### Computed minimum direct gap and ionisation energy of selected films that contain oxygen

Listed here are the minimum direct gap and ionisation energy of 10 films that contain oxygen, as obtained from PBE calculations run in VASP. The calculations used structures that had first been relaxed with PBEsol.

<table>
<tr><th>crystal</th><th>crystal structure</th><th>film</th><th>minimum direct gap (eV)</th><th>ionisation energy (eV)</th></tr>
<tr><td>HfSO(001)</td><td>P2_13</td><td>5.6 Å</td><td>2.7</td><td>5.690</td></tr>
<tr><td>Ge2SnO6(001)</td><td>C2/c</td><td>8.0 Å</td><td>1.1</td><td>7.006</td></tr>
<tr><td>HfSnO4(010)</td><td>Cmmm</td><td>13.7 Å</td><td>1.9</td><td>7.293</td></tr>
<tr><td>LaYO3(11-20)</td><td>P3m1</td><td>5.7 Å</td><td>2.7</td><td>3.833</td></tr>
<tr><td>TiO2(10-11)</td><td>P6_222</td><td>3.9 Å</td><td>2.6</td><td>7.430</td></tr>
<tr><td>Mg5Zn2O7(100)</td><td>C2/m</td><td>9.4 Å</td><td>2.8</td><td>4.604</td></tr>
<tr><td>ZrHfO4(010)</td><td>P2_1/m</td><td>5.4 Å</td><td>3.1</td><td>5.791</td></tr>
<tr><td>ZrO2(100)</td><td>P4_2/nmc</td><td>8.9 Å</td><td>3.1</td><td>5.080</td></tr>
<tr><td>SiO2(0001)</td><td>P3_221</td><td>7.3 Å</td><td>3.7</td><td>8.483</td></tr>
<tr><td>In2O3(0001)</td><td>R-3c</td><td>14.5 Å</td><td>1.3</td><td>6.328</td></tr>
</table>

We see no clear connection between the minimum direct gap and the ionisation energy of these crystals. Of the crystals in the table, SiO2(0001) has the highest ionisation energy (8.483 eV) and LaYO3(11-20) the lowest (3.833 eV).